## Computed shear modulus, Debye temperature and Poisson's ratio of selected crystals of space group Pmm2

For 14 crystals of space group Pmm2, the shear modulus, Debye temperature and Poisson's ratio were calculated with PET-OMat-S, using UPET 0.3.1, and are summarised in the table.

| crystal | shear modulus (GPa) | elastic Debye temperature (K) | Poisson's ratio |
|---|---|---|---|
| TaNbCN | 187.6 | 607.49 | 0.24 |
| TaNb3P4 | 120.7 | 523.69 | 0.24 |
| Nb5VCoRh | 87.6 | 418.32 | 0.30 |
| Al4NiCu2Rh | 50.6 | 402.23 | 0.34 |
| Al4SbAsP2 | 38.6 | 399.21 | 0.26 |
| Fe2Ni4PtIr | 96.6 | 396.61 | 0.18 |
| Co4NiCu5Pt2 | 61.1 | 336.70 | 0.34 |
| ZrTiW2Si4 | 48.9 | 327.41 | 0.36 |
| AlTlAsP | 29.5 | 261.46 | 0.28 |
| ZnSnSbP | 25.6 | 246.69 | 0.28 |
| NiAg3 | 27.2 | 220.97 | 0.38 |
| Ga2In2Sb3As | 22.6 | 215.99 | 0.27 |
| CdHgSeS | 15.5 | 173.56 | 0.35 |
| NaScBi2As2 | 14.4 | 164.40 | 0.31 |

Of the crystals listed, TaNbCN has the highest shear modulus, at 187.6 GPa, and NaScBi2As2 the lowest, at 14.4 GPa. Crystals with a higher shear modulus tend to have a higher Debye temperature as well, though not without exceptions.

One departure from this is found for Fe2Ni4PtIr compared with Al4NiCu2Rh. The shear modulus is higher for Fe2Ni4PtIr (96.6 GPa against 50.6 GPa), but the Debye temperature is lower (396.61 K against 402.23 K). A further exception is found for Co4NiCu5Pt2 and Al4SbAsP2: Co4NiCu5Pt2 has the higher shear modulus (61.1 GPa against 38.6 GPa), yet its Debye temperature is lower (336.70 K against 399.21 K). Among the 3 crystals that contain niobium, the shear modulus averages 132.0 GPa, against 39.1 GPa among the others.